## Table of work function and density of states near the Fermi level for films that contain nickel

Please find below the work function and density of states near the Fermi level of 6 films that contain nickel, which I calculated with revPBE in SIESTA. The crystal structures had been relaxed beforehand with PBE.

```
crystal         crystal structure    film  work function (eV)  DOS within 0.2 eV of the Fermi level (states/eV per atom)
Ni2SiGe(100)                 P2_1   4.7 Å                4.32                                                      0.409
HfNi4As2(001)            P4_2/mnm   7.5 Å                4.27                                                      0.850
Fe4Ni(001)                 I4/mmm  14.2 Å                3.22                                                      0.964
ZrNi(001)                    Cmcm  12.2 Å                3.11                                                      0.827
NiIrGe2(100)               Pmn2_1   7.3 Å                4.34                                                      0.596
CoNiIrSi6(100)               I4mm   5.8 Å                4.64                                                      0.393
```

There is a general tendency for the density of states near the Fermi level to be lower where the work function is larger. This does not hold for HfNi4As2(001) and ZrNi(001). The work function of HfNi4As2(001) is larger, at 4.27 eV against 3.11 eV, but its density of states near the Fermi level is higher, at 0.850 states/eV per atom against 0.827 states/eV per atom. The work function is 4.32 eV for Ni2SiGe(100) and 4.27 eV for HfNi4As2(001), practically the same. The density of states near the Fermi level, by contrast, is 0.409 states/eV per atom and 0.850 states/eV per atom respectively.